**Table of mean nearest-neighbour distance and work function for films that contain titanium**

Below, the mean nearest-neighbour distance and work function are listed for 9 films that contain titanium. These values were obtained from calculations with LDA in CP2K.

| crystal | crystal structure | film | mean nearest-neighbour distance (Å) | work function (eV) |
|---|---|---|---|---|
| Ti3SeO5(100) | – | 14 Å, Se at the surface | 1.9610 | 5.61 |
| TiCu2(001) | Cmcm | 10.9 Å | 2.5188 | 4.80 |
| TiMoSi4(110) | F222 | 4.0 Å | 2.5156 | 4.61 |
| ZrTiSi3Ge(100) | C2 | 6.5 Å | 2.5212 | 4.38 |
| ZrTiSi2(100) | Pmn2_1 | 3.7 Å | 2.4857 | 4.27 |
| TiAg(110) | P4/nmm | 4.1 Å | 2.7041 | 4.20 |
| Ti5Cu2Si3(010) | – | 9 Å, Cu at the surface | 2.4276 | 4.17 |
| TiAl4(001) | C2/m | 10.2 Å | 2.6658 | 3.81 |
| Ti4CN3(010) | C2/m | 4.5 Å | 2.0368 | 3.79 |

Within this table, the mean nearest-neighbour distance gives no clear indication of the work function. The work function ranges from 3.79 eV for Ti4CN3(010) to 5.61 eV for Ti3SeO5(100).